### Films that contain indium: mean nearest-neighbour distance, electron affinity and surface energy

Calculated with r2SCAN in GPAW: mean nearest-neighbour distance, electron affinity and surface energy for 12 films that contain indium.

```
crystal            crystal structure    film  mean nearest-neighbour distance (Å)  electron affinity (eV)  surface energy (J/m²)
InI(010)                        Cmcm  12.4 Å                                 3.21                   3.015                    0.1
InCl(100)                       Cmcm   6.4 Å                                 2.74                   3.340                    0.2
InCuSe2(110)                   I-42d   6.1 Å                                 2.42                   4.387                    0.4
InCuSeS(010)                      Cc   8.0 Å                                 2.34                   4.244                    0.5
Ga2InAs3(010)                 Cmc2_1   3.5 Å                                 2.44                   3.435                    0.5
GaIn2Sb2As(11-20)               P3m1   6.6 Å                                 2.64                   4.446                    0.5
Ga2InSbAs2(100)                 Imm2   8.4 Å                                 2.51                   3.787                    0.5
InP(11-20)                  wurtzite   4.2 Å                                 2.48                   3.514                    0.6
AlIn2As2P(010)                  Imm2  12.5 Å                                 2.49                   3.787                    0.6
In2AsN(100)                   Pmn2_1   5.8 Å                                 2.23                   4.453                    0.6
In2AsP(11-20)                    R3m   6.3 Å                                 2.56                   4.457                    0.7
InN(11-20)                  wurtzite   7.1 Å                                 2.10                   4.760                    1.5
```

Electron affinity tends to be larger where surface energy is higher. Compare InP(11-20) and InCuSe2(110). InP(11-20) has a higher surface energy (0.6 J/m² vs 0.4 J/m²), but its electron affinity is smaller: 3.514 eV vs 4.387 eV. Likewise, AlIn2As2P(010) has a higher surface energy than GaIn2Sb2As(11-20) (0.6 J/m² vs. 0.5 J/m²) but a smaller electron affinity (3.787 eV vs. 4.446 eV). Electron affinity is largest for InN(11-20) (4.760 eV) and smallest for InI(010) (3.015 eV).